### Overview of density, density of states near the Fermi level and formation energy in crystals of space group Cmmm that contain tellurium

Below are the density, density of states near the Fermi level and formation energy of 9 crystals of space group Cmmm that contain tellurium. All values were calculated with PBEsol using VASP 6.6.1.

| crystal | density (g/cm³) | DOS within 0.2 eV of the Fermi level (states/eV per atom) | formation energy (eV/atom) |
|---|---|---|---|
| YAg2Te2F | 6.4 | 0.22 | −1.1056 |
| TaCrTe4 | 7.7 | 0.59 | −0.0761 |
| Nb2Te5 | 5.7 | 0.72 | −0.0321 |
| ZrSnTe4 | 5.9 | 0.55 | −0.2999 |
| In4TeSeO4 | 7.3 | 0.22 | −0.9735 |
| HfTiTe4 | 7.0 | 0.34 | −0.6098 |
| VTeO | 6.7 | 0.69 | −1.2272 |
| NbVTe4 | 6.9 | 0.88 | −0.2259 |
| MoTeO4 | 6.3 | 0.28 | −1.3412 |

Density ranges from 5.7 g/cm³ for Nb2Te5 to 7.7 g/cm³ for TaCrTe4. No clear relation between density and density of states near the Fermi level can be seen in this table.